Density of states near the Fermi level, maximum shift of a host atom and outward shift of the neighbours for a set of point defects in crystals that contain ruthenium

Here we consider 10 point defects in crystals that contain ruthenium and report their density of states near the Fermi level, maximum shift of a host atom and outward shift of the neighbours, which were calculated at the r2SCAN level with the unnamed plane-wave code.

```
crystal   crystal structure                                                                      defect  DOS within 0.4 eV of the Fermi level (states/eV per atom)  max. shift of a host atom (Å)  mean outward shift of neighbours (Å)
RuWO4               P-42_1m                          O vacancy (next to 1 Ru and 2 W), cell of 23 atoms                                                        0.2                           0.36                                 -0.16
V15Ru                 Pm-3m                                   V vacancy (site 4 of 4), cell of 31 atoms                                                        1.3                           0.17                                 -0.13
ThRu2              I4_1/amd  Ru-on-Th antisite, +1% biaxial strain in the (001) plane, cell of 24 atoms                                                        1.1                           0.25                                 -0.12
MgRuSn4              I4/mcm                                                Ru vacancy, cell of 23 atoms                                                        0.3                           0.05                                 -0.02
RhRu3                 P-6m2                                         Ru-on-Rh antisite, cell of 36 atoms                                                        0.8                           0.01                                 -0.01
ThRu2Ge2             I4/mmm                                         Ru-on-Th antisite, cell of 25 atoms                                                        0.5                           0.17                                  0.01
RuWN2                  P3m1                                   W vacancy (site 1 of 2), cell of 31 atoms                                                        0.5                           0.46                                  0.01
Al3NiRu                I4mm                                         Al-on-Ni antisite, cell of 25 atoms                                                        0.2                           0.13                                  0.03
TiVRuC                P-3m1                                   C vacancy (next to 6 V), cell of 31 atoms                                                        0.7                           0.08                                  0.06
TiRuO4              P-42_1m                         O vacancy (next to 2 Ru and 1 Ti), cell of 23 atoms                                                        0.4                           0.30                                  0.21
```

Within this table, the density of states near the Fermi level and the maximum shift of a host atom show no clear relation to each other. The maximum shift of a host atom ranges from 0.01 Å for the Ru-on-Rh antisite in RhRu3 to 0.46 Å for the W vacancy in RuWN2.